## Calculated gap between filled and empty levels and maximum atomic spin moment of point defects in crystals that contain titanium

So far I have finished 12 point defects in crystals that contain titanium. The table shows their gap between filled and empty levels and maximum atomic spin moment, all calculated with LDA+U in SIESTA. All structures were relaxed beforehand with PBEsol, and I kept them fixed for the calculations reported here.

| crystal | crystal structure | defect | gap between filled and empty levels (eV) | max. spin moment of an atom (μB) |
|---|---|---|---|---|
| SrTiO3 | cubic perovskite | V-doped, cell of 40 atoms | 0.000 | 0.888 |
| Ti4Bi2O11 | C2/m | V-doped, cell of 34 atoms | 1.599 | 0.951 |
| Ba2ZrTiO6 | Fm-3m | V-doped, cell of 40 atoms | 1.115 | 0.906 |
| TiSnO4 | Pmn2_1 | Sn vacancy, cell of 23 atoms | 0.000 | 0.672 |
| TiO2 | P4_2/mnm | V-doped, cell of 24 atoms | 1.620 | 0.959 |
| Li2TiSiO5 | P4/nmm | Bi-doped, cell of 36 atoms | 0.000 | 0.200 |
| Hf2TiO6 | C222 | 12.5% Ag | 0.000 | 0.210 |
| Li2TiGeO5 | P4/nmm | Bi-doped, cell of 36 atoms | 0.297 | 0.176 |
| BaTiO3 | Pmm2 | N-doped, +0.8% biaxial strain in the (100) plane, cell of 40 atoms | 0.132 | 0.672 |
| TiMnO3 | R3c | Mg-doped, cell of 40 atoms | 1.748 | 4.488 |
| BaSrTiO4 | I4mm | Ba vacancy, cell of 34 atoms | 0.000 | 0.176 |
| ZrTi3O8 | P2 | P-doped, cell of 24 atoms | 0.168 | 0.462 |

On the whole, a larger maximum atomic spin moment is mostly found in the crystals whose gap between filled and empty levels is larger. The trend does not hold for Bi-doped Li2TiGeO5 and V-doped SrTiO3. Although the gap between filled and empty levels of Bi-doped Li2TiGeO5 is larger (0.297 eV compared with 0.000 eV), its maximum atomic spin moment of 0.176 μB is smaller than the 0.888 μB of V-doped SrTiO3.